The numbers below are calculated, not measured. They give formation energy, Young's modulus and volume per atom for 9 crystals of space group Cmmm, from PET-OMat-S runs in UPET 0.3.1.

```json
[
  {"crystal": "Al3Ni2Ru", "formation energy (eV/atom)": -0.68, "Young's modulus (GPa)": 208, "volume per atom (Å³)": 12.6},
  {"crystal": "Ba2Pd5Pt5", "formation energy (eV/atom)": -0.45, "Young's modulus (GPa)": 138, "volume per atom (Å³)": 19.7},
  {"crystal": "GdGa2Fe", "formation energy (eV/atom)": -0.41, "Young's modulus (GPa)": 97, "volume per atom (Å³)": 19.2},
  {"crystal": "RuMo3Si8", "formation energy (eV/atom)": -0.19, "Young's modulus (GPa)": 271, "volume per atom (Å³)": 15.3},
  {"crystal": "Fe4Co3Pt", "formation energy (eV/atom)": -0.06, "Young's modulus (GPa)": 151, "volume per atom (Å³)": 12.2},
  {"crystal": "Y3TiN4", "formation energy (eV/atom)": -1.68, "Young's modulus (GPa)": 304, "volume per atom (Å³)": 13.3},
  {"crystal": "TaNb3C4", "formation energy (eV/atom)": -0.55, "Young's modulus (GPa)": 408, "volume per atom (Å³)": 11.4},
  {"crystal": "Mg3FeB8", "formation energy (eV/atom)": -0.11, "Young's modulus (GPa)": 321, "volume per atom (Å³)": 8.9},
  {"crystal": "Ni3RuSi8", "formation energy (eV/atom)": -0.35, "Young's modulus (GPa)": 108, "volume per atom (Å³)": 13.8}
]
```

Of all these crystals, TaNb3C4 has the highest Young's modulus and GdGa2Fe the lowest. The values are 408 GPa and 97 GPa. Crystals with a higher Young's modulus mostly have a smaller volume per atom. It's a tendency, not a rule. The trend breaks for RuMo3Si8 and Fe4Co3Pt. Their Young's moduli are 271 GPa and 151 GPa, their volumes per atom 15.3 Å³ and 12.2 Å³. So RuMo3Si8 has the higher Young's modulus but a larger volume per atom.